**Computed mean nearest-neighbour distance, electron affinity and minimum direct gap for a set of films with (100) faces**

Calculations with r2SCAN in the unnamed plane-wave code gave the mean nearest-neighbour distance, electron affinity and minimum direct gap of the 16 films with (100) faces shown below.

| crystal | crystal structure | film | mean nearest-neighbour distance (Å) | electron affinity (eV) | minimum direct gap (eV) |
|---|---|---|---|---|---|
| LaZnPO(100) | P4/nmm | 10.0 Å | 2.3476 | 2.7 | 1.439 |
| CO2(100) | P4_12_12 | 8.0 Å | 1.3002 | 3.1 | 5.594 |
| CdAg2SiS4(100) | I-42m | 5.5 Å | 2.2401 | 3.4 | 2.781 |
| Y10S2O13(100) | – | 11 Å, S at the surface | 2.2395 | 2.9 | 2.680 |
| SrHfO3(100) | Pnma | 8.7 Å | 2.1054 | 1.9 | 4.101 |
| ZnCd2Te3(100) | Imm2 | 6.7 Å | 2.6784 | 3.5 | 1.990 |
| MgZn2Hg2Te5(100) | I-4m2 | 8.9 Å | 2.6794 | 4.0 | 1.308 |
| ScTaO4(100) | Cmmm | 13.3 Å | 1.9180 | 5.7 | 1.921 |
| SiGeO4(100) | Cmmm | 9.2 Å | 1.7634 | 4.7 | 3.416 |
| SnO2(100) | rutile | 12.1 Å | 2.0340 | 6.3 | 2.163 |
| HfO2(100) | P4_2/nmc | 3.5 Å | 1.9823 | 2.0 | 4.524 |
| GaInAg2Se4(100) | I-4 | 15.0 Å | 2.4684 | 5.2 | 0.810 |
| TeO2(100) | P2_12_12_1 | 10.7 Å | 1.8734 | 3.7 | 3.263 |
| TiO2(100) | C2/m | 11.5 Å | 1.8369 | 4.6 | 3.392 |
| Na3BiO4(100) | I-42m | 7.9 Å | 2.0796 | 5.0 | 1.099 |
| KAlBrF3(100) | – | 7 Å, Br at the surface | 1.9671 | 2.1 | 5.137 |

The minimum direct gap ranges from 0.810 eV for GaInAg2Se4(100) to 5.594 eV for CO2(100). The mean nearest-neighbour distance and the minimum direct gap broadly move in opposite directions across the table. SrHfO3(100) and ScTaO4(100) depart from this. SrHfO3(100) has the larger mean nearest-neighbour distance (2.1054 Å against 1.9180 Å), yet its minimum direct gap is larger (4.101 eV against 1.921 eV). The mean nearest-neighbour distance hardly separates SrHfO3(100) (2.1054 Å) from Na3BiO4(100) (2.0796 Å). Their minimum direct gaps, 4.101 eV and 1.099 eV, differ distinctly. For the 3 entries that contain zinc, the mean minimum direct gap comes to 1.579 eV. For the rest it is 3.145 eV.